For 14 crystals that contain oxygen, we calculated the band gap and effective electron mass with WC, using GPAW 26.7.0. The results are collected in the table. The structures used here come from an earlier relaxation with PBE, not with the method of the present calculations. The mean atomic mass follows from the formula of each crystal, so it is not a calculated result.

| crystal | mean atomic mass (u) | band gap (eV) | electron mass (mₑ) |
|---|---|---|---|
| ScInO3 (R32) | 42 | 2.673 | 0.34 |
| HfSi2GeO8 (P2/m) | 36 | 1.839 | 0.56 |
| TeO2 (P4_32_12) | 53 | 2.731 | 0.84 |
| ZrSiO4 (F-43m) | 31 | 5.097 | 0.68 |
| AlInO3 (R32) | 38 | 2.256 | 0.25 |
| MgZnSiGeO6 (R3) | 29 | 3.316 | 0.32 |
| BaNa2MgPNO8 (P3) | 27 | 4.423 | 0.61 |
| YAlO3 (C2/m) | 33 | 3.912 | 0.95 |
| LiAgI2O6 (P3) | 46 | 2.019 | 1.13 |
| LiTaNbAgO6 (C2) | 48 | 2.299 | 1.14 |
| SiO2 (P4_2/mnm) | 20 | 5.032 | 0.42 |
| LiIO3 (P6_3) | 36 | 3.513 | 0.89 |
| SrZrSnPbO6 (I-4) | 60 | 3.201 | 0.42 |
| Ge2SnO6 (C2) | 40 | 2.514 | 0.59 |

The effective electron mass and the mean atomic mass vary here without any evident relation to each other. If you split the table into the 3 crystals that contain lithium and the rest, the mean effective electron mass is 1.05 mₑ for the first group and 0.54 mₑ for the second. The effective electron mass ranges from 0.25 mₑ for AlInO3 to 1.14 mₑ for LiTaNbAgO6.